# Table of minimum optical phonon frequency, Poisson's ratio and lattice parameter a for crystals of space group P2/m that contain sulfur

The table below covers 8 crystals of space group P2/m that contain sulfur. For each one it gives the minimum optical phonon frequency, Poisson's ratio and lattice parameter a as I computed them with PET-MAD-S 1.6+D3(BJ) in UPET 0.3.1.

```
crystal    min. optical phonon at Γ (cm⁻¹)  Poisson's ratio  a (Å)
ScAg2BiS4                             35.4           0.3756   6.64
ScAg2SbS4                             34.2           0.3726   6.62
ScAg2AsS4                           -102.4           0.3693   6.51
GeSnS4                                89.5           0.2737   5.88
ZrSnS4                                61.4           0.2456   5.89
TiPtS4                              -131.6           0.2417   5.67
PtSnS4                               102.1           0.2377   5.48
Hf3TiS8                               60.6           0.2325   5.81
```

The Poisson's ratio ranges from 0.2325 for Hf3TiS8 up to 0.3756 for ScAg2BiS4. I see a tendency for a higher Poisson's ratio to come with a larger lattice parameter a, with a few entries that don't follow it. I'd point to GeSnS4 and ZrSnS4 as one exception. The Poisson's ratio is 0.2737 for GeSnS4 and 0.2456 for ZrSnS4, while the lattice parameter a is 5.88 Å for GeSnS4 and 5.89 Å for ZrSnS4, so the lattice parameter a of GeSnS4 is smaller despite its higher Poisson's ratio. Going down the group (ScAg2AsS4 0.3693, ScAg2SbS4 0.3726, ScAg2BiS4 0.3756), the Poisson's ratio rises at every step. Some frequencies in the table are negative. This is the usual way of writing imaginary frequencies, and their presence means the structure is not stable as given.